### Calculated volume per atom and band gap of crystals that contain potassium

The following values are calculated, not measured: volume per atom and band gap for 7 crystals that contain potassium, obtained with SCAN in GPAW.

```
crystal,structure,volume per atom (Å³),band gap (eV)
KNaSe,half-Heusler,31.862,2.6
KCNO,R3m,19.329,4.9
K3SF,Pm-3m,24.842,3.1
KPO3,R3m,16.443,3.7
K2Be2BiAs,P-6m2,25.893,0.5
KSr2AsI2,P-6m2,38.149,1.3
K3Sb,Fm-3m,37.029,1.3
```

Of the crystals listed, KSr2AsI2 has the largest volume per atom, at 38.149 Å³, while KPO3 has the smallest, at 16.443 Å³. On the whole, the band gap runs against the volume per atom: where the volume per atom is larger, the band gap is usually smaller. This does not hold for KSr2AsI2 and K2Be2BiAs. Although the volume per atom of KSr2AsI2 is larger (38.149 Å³ compared with 25.893 Å³), its band gap is larger (1.3 eV compared with 0.5 eV).